Band gap and mean nearest-neighbour distance across crystals that contain strontium

The table collects PBEsol results from the unnamed code for the band gap and mean nearest-neighbour distance of 8 crystals that contain strontium.

\begin{tabular}{lrrr}
\hline
crystal & structure & band gap (eV) & mean nearest-neighbour distance (Å) \\
\hline
BaSr2Hf3O9 & P-3m1 & 3.7 & 2.2219 \\
SrTiO3 & I4/mcm & 2.0 & 2.0843 \\
SrSnO3 & I4/mcm & 1.9 & 2.1589 \\
Sr2MnSiO6 & P-3m1 & 1.3 & 1.9857 \\
K2SrCdSb2 & Pmc2\_1 & 0.4 & 3.1589 \\
Sr2VO4 & I4/mmm & 0.0 & 2.0808 \\
SrCu2Sb2 & P4/nmm & 0.0 & 2.7527 \\
Sr2NiCuAs2 & P-6m2 & 0.0 & 2.6477 \\
\hline
\end{tabular}

The mean nearest-neighbour distance ranges from 1.9857 Å for Sr2MnSiO6 to 3.1589 Å for K2SrCdSb2. We find no clear connection between the band gap and the mean nearest-neighbour distance of these crystals.